## Results for point defects in crystals that contain indium: maximum gap near the Fermi level and maximum shift of a host atom

Below are 8 point defects in crystals that contain indium with their maximum gap near the Fermi level and maximum shift of a host atom, as calculated in the unnamed plane-wave code with PBEsol.

| crystal | crystal structure | defect | max. gap near the Fermi level (eV) | max. shift of a host atom (Å) |
|---|---|---|---|---|
| Al2InAsP2 | P3m1 | As-on-Al antisite (next to 3 As and 1 P), cell of 54 atoms | 0.255 | 0.14 |
| GaInTeSe | – | In vacancy, sheet, cell of 35 atoms | 0.270 | 1.28 |
| AlGa2In3P6 | P31m | In interstitial, cell of 37 atoms | 0.415 | 0.23 |
| ScInCu2O4 | P-3m1 | Cu-on-In antisite, −1% biaxial strain in the (0001) plane, cell of 32 atoms | 0.605 | 0.13 |
| AlGa6InN8 | Pm | In interstitial, cell of 33 atoms | 0.794 | 1.38 |
| ScInCS | P3m1 | S vacancy, cell of 35 atoms | 0.865 | 0.14 |
| AlGaIn2N4 | P2_1 | N vacancy (next to 1 Ga and 3 In), cell of 31 atoms | 1.606 | 0.20 |
| AlGa2InO6 | R3 | O vacancy (site 1 of 2), cell of 39 atoms | 2.030 | 0.49 |

The O vacancy in AlGa2InO6 comes out with the largest maximum gap near the Fermi level, at 2.030 eV, while the As-on-Al antisite in Al2InAsP2 has the smallest maximum gap near the Fermi level, at 0.255 eV. There is no clear pattern linking the maximum shift of a host atom to the maximum gap near the Fermi level in this table.